Crystals that contain zirconium: mean nearest-neighbour distance, maximum zone-centre phonon frequency without LO shift and Debye temperature

None of the values in this table are measured. The mean nearest-neighbour distance, maximum zone-centre phonon frequency without LO shift and Debye temperature of these 18 crystals that contain zirconium come from EAM calculations carried out in LAMMPS.

```
crystal        structure  mean nearest-neighbour distance (Å)  max. phonon at Γ, no LO shift (cm⁻¹)  elastic Debye temperature (K)
ZrFe2        cubic Laves                                2.579                                 398.9                          489.1
Zr2FeNi3            R-3m                                2.567                                 382.1                          410.2
ZrCo2        cubic Laves                                2.592                                 378.4                          384.7
Zr2Co3Ni            R-3m                                2.581                                 377.5                          385.1
ZrAlAg              Imma                                2.823                                 374.5                          288.5
Zr3Al3NiCu2        P-62m                                2.596                                 348.1                          300.2
ZrMo2        cubic Laves                                2.831                                 311.7                          409.1
ZrPd5              F-43m                                2.746                                 307.5                          279.6
ZrNi3         Cu3Au type                                2.627                                 306.8                          360.7
MgZr2Ti           P4/mmm                                3.034                                 289.3                          310.4
ZrW2Mo              P2/m                                2.746                                 265.6                          361.5
ZrCu2Pd           P4/mmm                                2.688                                 261.7                          266.9
Zr2TiAl           P4/mmm                                3.044                                 245.2                          254.8
Zr2CuPt           P4/mmm                                2.825                                 196.4                          247.6
ZrTa                Cmmm                                2.970                                 195.2                          265.4
ZrAg5             P4/mmm                                2.898                                 191.4                          209.1
ZrTa                R-3m                                3.073                                 164.9                          185.3
ZrAu7Pt             Imm2                                2.870                                 156.1                          139.6
```

The highest maximum zone-centre phonon frequency without LO shift in the table belongs to ZrFe2, at 398.9 cm⁻¹, and the lowest to ZrAu7Pt, at 156.1 cm⁻¹. On the whole, Debye temperature and maximum zone-centre phonon frequency without LO shift move in the same direction here. Crystals with a higher Debye temperature mostly show a higher maximum zone-centre phonon frequency without LO shift. ZrW2Mo and ZrAlAg run against this: ZrW2Mo has the higher Debye temperature (361.5 K against 288.5 K), yet its maximum zone-centre phonon frequency without LO shift is lower (265.6 cm⁻¹ against 374.5 cm⁻¹). Among the crystals that contain nickel, of which there are 4, the maximum zone-centre phonon frequency without LO shift averages 353.6 cm⁻¹. The rest of the table averages 266.9 cm⁻¹.